**A table of volume per atom, minimum direct gap and density for crystals that contain tantalum**

I calculated the volume per atom, minimum direct gap and density of 7 crystals that contain tantalum with PW91, using SIESTA, and the values are collected below. I list the mean atomic mass for reference. It comes from the formula, not from the calculations.

<table>
<tr><th>crystal</th><th>volume per atom (Å³)</th><th>minimum direct gap (eV)</th><th>density (g/cm³)</th><th>mean atomic mass (u)</th></tr>
<tr><td>TaNbV2O10 (Pm)</td><td>13.35</td><td>1.794</td><td>4.76</td><td>38</td></tr>
<tr><td>TaAgO3 (Cmcm)</td><td>17.66</td><td>1.870</td><td>6.33</td><td>67</td></tr>
<tr><td>TaBiO4 (I4_1/a)</td><td>13.81</td><td>3.555</td><td>9.09</td><td>76</td></tr>
<tr><td>TaVO5 (Pmc2_1)</td><td>15.78</td><td>1.914</td><td>4.69</td><td>45</td></tr>
<tr><td>TaVO5 (Pm)</td><td>12.80</td><td>1.375</td><td>5.78</td><td>45</td></tr>
<tr><td>TaBiO4 (I4_1/amd)</td><td>16.22</td><td>3.441</td><td>7.75</td><td>76</td></tr>
<tr><td>Ta2O5 (I4/mmm)</td><td>19.18</td><td>1.567</td><td>5.47</td><td>63</td></tr>
</table>

At the top of the range in density is TaBiO4 (I4_1/a) with 9.09 g/cm³, at the bottom TaVO5 (Pmc2_1) with 4.69 g/cm³. As a tendency, I see a higher mean atomic mass in the crystals whose density is higher. Compared with TaVO5 (Pmc2_1), TaNbV2O10 has a higher density (4.76 g/cm³ against 4.69 g/cm³) and still a mean atomic mass that is lower (38 u against 45 u). Taking the 3 crystals that contain vanadium separately, I get a mean density of 5.08 g/cm³. The other crystals average 7.16 g/cm³.